**Band gaps of crystals that contain sulfur**

The rows hold 11 crystals that contain sulfur. Their band gaps are calculated values, obtained with LDA in VASP. The geometries come from an earlier relaxation with HSE06. The mean atomic masses need no calculation. The formulas fix them.

| crystal | structure | band gap (eV) | mean atomic mass (u) |
|---|---|---|---|
| Mg2AlAgS4 | I-42m | 2.19 | 39 |
| CaCu2S2 | P-3m1 | 0.99 | 46 |
| Ag3AsS4 | Pmn2_1 | 0.37 | 66 |
| ScInS2 | P6_3/mmc | 0.39 | 56 |
| Mg2ZnSe2S | Cmc2_1 | 2.21 | 51 |
| InAu2BS4 | I-4 | 0.00 | 81 |
| GaCdCuS3 | Cm | 0.21 | 57 |
| La2NiS4 | I4/mmm | 0.00 | 66 |
| InCu2BS4 | I-4 | 1.10 | 48 |
| K2S3 | Cmc2_1 | 1.21 | 35 |
| Zn2HgS3 | P1 | 0.61 | 71 |

Sort the rows by mean atomic mass, and the band gap mostly falls. One exception is Zn2HgS3. Its mean atomic mass is higher than that of GaCdCuS3, 71 u against 57 u. Yet its band gap is larger, 0.61 eV against 0.21 eV. Mg2ZnSe2S and CaCu2S2 likewise go against the tendency. With 51 u, Mg2ZnSe2S has the higher mean atomic mass of the two. CaCu2S2 has 46 u. Yet the band gap of Mg2ZnSe2S, 2.21 eV, is larger than that of CaCu2S2, 0.99 eV.